## Calculated formation energy, minimum direct gap, volume per atom and density of crystals that contain germanium

Each row holds one of 7 crystals that contain germanium. The columns give the formation energy, minimum direct gap, volume per atom and density, calculated with PBEsol in the unnamed plane-wave code.

\begin{tabular}{lrrrr}
\hline
crystal & formation energy (eV/atom) & minimum direct gap (eV) & volume per atom (Å³) & density (g/cm³) \\
\hline
GeC (wurtzite) & 0.37 & 2.887 & 11.879 & 5.92 \\
Li4GeCO6 (C2) & -1.91 & 4.329 & 9.768 & 2.95 \\
Si7Ge5 (Cm) & 0.02 & 0.375 & 21.032 & 3.68 \\
SiGeO4 (P-6m2) & -2.18 & 4.131 & 18.916 & 2.41 \\
Zr2HfGeO8 (Pm) & -2.89 & 4.101 & 19.372 & 4.01 \\
Ge2SnTe2Se (P1) & -0.19 & 0.329 & 26.654 & 6.21 \\
Ca2SiGeN4 (I-4) & -1.05 & 3.664 & 12.427 & 3.96 \\
\hline
\end{tabular}

A larger minimum direct gap tends to go with a lower density. The rule does not hold for every pair. Zr2HfGeO8 and Si7Ge5 go against this tendency. Zr2HfGeO8 has the larger minimum direct gap of the two (4.101 eV against 0.375 eV). Yet its density is higher (4.01 g/cm³ against 3.68 g/cm³). SiGeO4 and Zr2HfGeO8 agree closely in minimum direct gap, with 4.131 eV and 4.101 eV. They differ clearly in density, with 2.41 g/cm³ and 4.01 g/cm³. A mean density of 3.12 g/cm³ holds for the 3 crystals that contain oxygen. The remaining crystals give a mean of 4.94 g/cm³. Among these crystals, the density is highest for Ge2SnTe2Se (6.21 g/cm³). It is lowest for SiGeO4 (2.41 g/cm³).